A table of shear modulus, transverse speed of sound and effective hole mass for crystals that contain molybdenum

This table lists the shear modulus, transverse speed of sound and effective hole mass of 7 crystals that contain molybdenum. The values were calculated with PBEsol in GPAW 26.7.0.

```
crystal	shear modulus (GPa)	transverse speed of sound (km/s)	hole mass (mₑ)
Na4WMoO8 (F-43m)	30.98	2.6	5.21
BaSrMo2O8 (I-4)	28.83	2.4	2.74
WMoPb2O8 (I-4)	25.97	1.8	1.33
Sr2WMoO8 (I-4)	33.49	2.4	2.46
HfFe2MoSb2 (R3m)	83.74	2.9	1.65
CaMoS4 (I4_1/a)	12.53	2.0	1.04
SrMo2PbO8 (I-4)	29.73	2.3	1.98
```

When the transverse speed of sound is higher, the shear modulus is usually higher too. One exception can be seen when Na4WMoO8 is compared with Sr2WMoO8. Na4WMoO8 has the higher transverse speed of sound, 2.6 km/s against 2.4 km/s. But its shear modulus is lower, 30.98 GPa against 33.49 GPa. The shear modulus ranges from 12.53 GPa for CaMoS4 to 83.74 GPa for HfFe2MoSb2.